# Net spin moment per atom outside the frozen 4f shells and formation energy across crystals of space group C2/m that contain arsenic

We calculate the net spin moment per atom outside the frozen 4f shells and formation energy of 8 crystals of space group C2/m that contain arsenic with PBE, using VASP 6.6.1, and collect the results in the table below. These calculations leave open whether all the crystals can be made, since some of them are known only from theory.

\begin{tabular}{lrr}
\hline
crystal & net moment per atom, without frozen 4f (μB) & formation energy (eV/atom) \\
\hline
NdCo8As2 & 0.89 & -0.181 \\
Ho4CrAs9 & 0.20 & -0.826 \\
Ho3Co3As5 & 0.06 & -0.665 \\
DyCo3As2 & 0.01 & -0.623 \\
NdErFeAs2 & 0.00 & -0.877 \\
DyFeAs3 & 0.00 & -0.476 \\
Sm3Ni7As2P2 & 0.00 & -0.772 \\
DyNi2Pt6As2 & 0.00 & -0.495 \\
\hline
\end{tabular}

The formation energy ranges from -0.877 eV/atom for NdErFeAs2 to -0.181 eV/atom for NdCo8As2. No consistent trend links the formation energy to the net spin moment per atom outside the frozen 4f shells among the crystals listed.